Listed here are 11 crystals that contain cobalt together with their Poisson's ratio and longitudinal speed of sound, each calculated with PET-OMat-S in UPET.

```
crystal      structure  Poisson's ratio  longitudinal speed of sound (km/s)
Fe3CoNi2          P3m1            -0.01                               4.614
TiTaCo12W2        Amm2             0.26                               5.820
Co5Pt             P2/m             0.26                               5.080
Mn3Co2Ni7         Pmmm             0.28                               5.724
CoNi2Pt            R3m             0.30                               5.178
CoNi2Cu2          R-3m             0.31                               5.490
CoPt3Si4            Cm             0.31                               5.081
FeCoCuPd          Pmmm             0.32                               5.152
CoNi3Pt4          P4mm             0.33                               4.427
Co3Cu2AgSn2       Pmm2             0.34                               4.262
Co2Ni2SiGe       P-6m2             0.41                               5.546
```

Co2Ni2SiGe shows the highest Poisson's ratio, 0.41, whereas Fe3CoNi2 shows the lowest, -0.01. For these crystals, knowing the Poisson's ratio gives little indication of the longitudinal speed of sound.